Data set: change in volume per atom, density of states near the Fermi level and maximum atomic spin moment of point defects in crystals that contain nickel

For 12 point defects in crystals that contain nickel, we report the change in volume per atom, density of states near the Fermi level and maximum atomic spin moment as obtained from calculations with r2SCAN, run in VASP.

| crystal | crystal structure | defect | change in volume (%) | DOS within 0.4 eV of the Fermi level (states/eV per atom) | max. spin moment of an atom (μB) |
|---|---|---|---|---|---|
| MnNi2Sn | Heusler | 25% Sb | 0.194 | 0.5 | 3.9 |
| MnAl2Ni3 | P4/mmm | Pd-doped, cell of 24 atoms | 1.880 | 0.5 | 3.8 |
| Mn2Ni5Pt | P4/mmm | 5% Cu | 0.319 | 0.6 | 3.7 |
| Fe3Ni5Pt4 | Pmmm | 12.5% Zn | −0.845 | 0.6 | 3.4 |
| Fe6CoNi2Pd | P4mm | 16.7% Ga | 1.775 | 0.7 | 3.1 |
| Fe3Co2Ni | P4/mmm | 16.7% Cu, −3% biaxial strain in the (001) plane | −1.395 | 0.7 | 3.0 |
| FeCo3Ni3Pt | P4mm | 16.7% Cu, −1.5% biaxial strain in the (001) plane | −0.582 | 0.8 | 3.0 |
| ScNi2 | cubic Laves | Fe-doped, cell of 24 atoms | 0.917 | 0.7 | 2.7 |
| Co2NiCu | Pmm2 | 25% Pt | 2.680 | 0.9 | 1.9 |
| Ni3Pt | Cu3Au type | Au-doped, cell of 32 atoms | 1.954 | 1.1 | 0.9 |
| NiCu9 | P-6m2 | 11.1% Ag | 6.107 | 0.4 | 0.3 |
| Ti4Al11Ni | P4mm | 9.09% Si | −1.536 | 0.4 | 0.3 |

The change in volume per atom ranges from −1.536 % for Ti4Al11Ni with 9.09% Si up to 6.107 % for NiCu9 with 11.1% Ag. There is no evident connection between the change in volume per atom and the maximum atomic spin moment of the crystals listed here.